# Table of c/a ratio, density and volume per atom for crystals that contain hafnium

For 10 crystals that contain hafnium, the c/a ratio, density and volume per atom listed here were obtained from calculations with PBEsol, carried out in the unnamed plane-wave code.

| crystal | c/a | density (g/cm³) | volume per atom (Å³) |
|---|---|---|---|
| HfS2 (rutile) | 0.606 | 6.08 | 22.09 |
| HfSiSe (P4/nmm) | 2.309 | 8.98 | 17.60 |
| SrHfO3 (I4/mcm) | 1.447 | 7.72 | 13.50 |
| HfO2 (CdI2 type) | 1.407 | 8.68 | 13.42 |
| HfO2 (rutile) | 0.665 | 9.34 | 12.48 |
| Hf3N4 (R-3m) | 7.371 | 11.91 | 11.78 |
| Hf2Al4C5 (R-3m) | 12.286 | 6.77 | 11.70 |
| HfCo7 (P4/mmm) | 0.690 | 10.70 | 11.46 |
| HfO2 (P4_2/nmc) | 1.448 | 10.63 | 10.96 |
| HfSiO4 (I4_1/amd) | 0.906 | 6.95 | 10.77 |

At the upper end of the range in c/a ratio stands Hf2Al4C5, with 12.286. At the lower end stands HfS2, with 0.606. Comparison of the density with the c/a ratio reveals no consistent tendency in either direction. Averaged over the 5 crystals that contain oxygen, the c/a ratio amounts to 1.175. For the others, the average is 4.652.